Computed densities of crystals of space group P-3m1

Calculated values of densities follow for 8 crystals of space group P-3m1. Method: rVV10. Program: the unnamed code. Note on the mass column: it is taken from the formula and was not calculated.

| crystal | mean atomic mass (u) | density (g/cm³) |
|---|---|---|
| ZrSnSe4 | 88 | 5.5 |
| Al2Ge2Te5 | 93 | 5.5 |
| Zr2Se3S | 75 | 5.0 |
| Ga2Ge2Te5 | 103 | 6.0 |
| In2Ge2Te5 | 113 | 6.1 |
| ZrTeSe | 99 | 5.7 |
| PbSb4Te7 | 132 | 6.4 |
| Sr2Bi2Te5 | 137 | 5.9 |

The density of PbSb4Te7 is the highest in the set (6.4 g/cm³). The density of Zr2Se3S is the lowest (5.0 g/cm³). Crystals with a higher mean atomic mass mostly have a higher density as well.

An exception: Sr2Bi2Te5 has a higher mean atomic mass than In2Ge2Te5 (137 u, 113 u), but a lower density (5.9 g/cm³, 6.1 g/cm³). Rule used: density = mean atomic mass / volume per atom. For u and Å³, the factor 1.6605 converts the result to g/cm³. The series Al2Ge2Te5 5.5 g/cm³, Ga2Ge2Te5 6.0 g/cm³, In2Ge2Te5 6.1 g/cm³ replaces one element by the next one down its group. Each step raises the density.